**Summary of computed minimum direct gap and isotopically pure lattice thermal conductivity at 300 K for crystals of space group Cmc2_1**

Calculations with PBEsol, carried out in VASP 6.6.1, gave the minimum direct gap and isotopically pure lattice thermal conductivity at 300 K of 6 crystals of space group Cmc2_1 shown in the table.

```
crystal    minimum direct gap (eV)  lattice thermal conductivity at 300 K, single isotopes (W/(m K))
Mg2CdSeS2                     2.28                                                              5.98
Si2As2O                       1.21                                                             12.55
Si2P2O                        1.48                                                             23.99
Al3P2N                        1.99                                                             45.74
Al3PN2                        2.48                                                             55.32
Si2N2O                        4.94                                                             77.80
```

When the crystals were compared pairwise, the one with the higher isotopically pure lattice thermal conductivity at 300 K usually also had the larger minimum direct gap. Compared with Mg2CdSeS2, Si2P2O had a higher isotopically pure lattice thermal conductivity at 300 K (23.99 W/(m K) against 5.98 W/(m K)) but a smaller minimum direct gap (1.48 eV against 2.28 eV), contrary to the trend. The series Si2N2O 4.94 eV, Si2P2O 1.48 eV, Si2As2O 1.21 eV differed only in one element, taken from successive rows of the same group, and the minimum direct gap declined monotonically. Averaged over the 3 crystals that contain nitrogen, the minimum direct gap was 3.14 eV, whereas the average over the rest was 1.66 eV. The minimum direct gap was largest for Si2N2O (4.94 eV) and smallest for Si2As2O (1.21 eV).